Each row gives one of 7 crystals of four elements, with the refractive index, birefringence and elastic constant C11 calculated with PBEsol in the unnamed plane-wave code.

```
crystal               long-wavelength refractive index  birefringence, extraordinary less ordinary index  C11 (GPa)
KMgScN2 (P-4m2)                                    2.2                                            -0.419      126.8
Zn2AlInO5 (P6_3/mmc)                               2.1                                            -0.028      242.8
Cd2SiGeN4 (I-4)                                    2.5                                            -0.047      264.2
Zn2GaPN4 (I-4)                                     2.4                                            -0.014      287.0
Ba2TiSiO6 (Fm-3m)                                  2.4                                             0.000      304.2
Ba3Ti2SnO9 (P-3m1)                                 2.4                                            -0.023      316.9
K2TaSbO6 (Fm-3m)                                   2.1                                             0.000      402.0
```

As a rule, the elastic constant C11 is higher where the birefringence is higher, with some exceptions. Zn2AlInO5 runs against this: its birefringence is higher than that of Cd2SiGeN4 (-0.028 against -0.047), yet its elastic constant C11 is lower (242.8 GPa against 264.2 GPa).

The calculations do not establish that each of these crystals can be made, and some exist only on paper.